Summary: Fermi velocity, product of resistivity and mean free path and Drude plasma energy of crystals of three elements

The table lists the Fermi velocity, product of resistivity and mean free path and Drude plasma energy of 6 crystals of three elements, which I calculated with r2SCAN in VASP 6.6.1. The geometries used here had been relaxed with PBEsol in advance. I list the mean atomic mass for reference. It comes from the formula, not from the calculations.

| crystal | mean Fermi velocity (×10⁵ m/s) | resistivity × mean free path (×10⁻¹⁶ Ω m²) | Drude plasma energy (eV) | mean atomic mass (u) |
|---|---|---|---|---|
| TaNbMo2 (Heusler) | 8.3 | 6.65 | 8.290 | 116.44 |
| Al2CoCu (Heusler) | 5.6 | 7.88 | 6.294 | 44.11 |
| TaNbSi2 (Heusler) | 5.0 | 7.41 | 6.234 | 82.51 |
| In2CoCu (Heusler) | 5.7 | 8.87 | 5.826 | 88.03 |
| TaVC2 (P-6m2) | 4.7 | 8.51 | 5.528 | 63.98 |
| TaVSi2 (P-6m2) | 3.4 | 17.20 | 3.424 | 72.02 |

Of all entries, TaNbMo2 shows the highest Drude plasma energy, at 8.290 eV, while the lowest Drude plasma energy belongs to TaVSi2, at 3.424 eV. As a tendency, the crystals whose Drude plasma energy is higher have a smaller product of resistivity and mean free path. This does not hold for Al2CoCu and TaNbSi2. With 6.294 eV against 6.234 eV, Al2CoCu has the higher Drude plasma energy, yet its product of resistivity and mean free path is larger: 7.88 ×10⁻¹⁶ Ω m² against 7.41 ×10⁻¹⁶ Ω m².